In this exercise we look at 9 crystals that contain magnesium. Their effective electron mass and effective hole mass were calculated with PBE, using CP2K 2026.2, and are listed in the table. Before these calculations, the structures had been relaxed with another method, PBEsol. The mean atomic mass is not a result of the calculations. It follows directly from the formula.

```json
[
  {"crystal": "Mg3ScGaO6 (R3m)", "electron mass (mₑ)": 0.484, "hole mass (mₑ)": 1.2, "mean atomic mass (u)": 25.8},
  {"crystal": "SrMgHfPbO6 (Pmm2)", "electron mass (mₑ)": 0.446, "hole mass (mₑ)": 2.0, "mean atomic mass (u)": 59.4},
  {"crystal": "Mg3ZnO4 (C2/m)", "electron mass (mₑ)": 0.308, "hole mass (mₑ)": 1.2, "mean atomic mass (u)": 25.3},
  {"crystal": "Mg4Ga2O7 (P6_3/mmc)", "electron mass (mₑ)": 0.286, "hole mass (mₑ)": 2.6, "mean atomic mass (u)": 26.8},
  {"crystal": "Mg3Zn5O8 (P3m1)", "electron mass (mₑ)": 0.229, "hole mass (mₑ)": 0.9, "mean atomic mass (u)": 33.0},
  {"crystal": "MgGa2Se2S2 (C2)", "electron mass (mₑ)": 0.212, "hole mass (mₑ)": 0.5, "mean atomic mass (u)": 55.1},
  {"crystal": "MgZn3O4 (Pm)", "electron mass (mₑ)": 0.206, "hole mass (mₑ)": 0.6, "mean atomic mass (u)": 35.6},
  {"crystal": "MgZn4O5 (P3m1)", "electron mass (mₑ)": 0.202, "hole mass (mₑ)": 0.7, "mean atomic mass (u)": 36.6},
  {"crystal": "MgZn5S6 (P3m1)", "electron mass (mₑ)": 0.185, "hole mass (mₑ)": 0.5, "mean atomic mass (u)": 45.3}
]
```

A larger effective hole mass mostly goes with a larger effective electron mass in this table. Compare Mg4Ga2O7 with Mg3ScGaO6. The effective hole mass of Mg4Ga2O7 is larger (2.6 mₑ against 1.2 mₑ), while its effective electron mass is smaller (0.286 mₑ against 0.484 mₑ).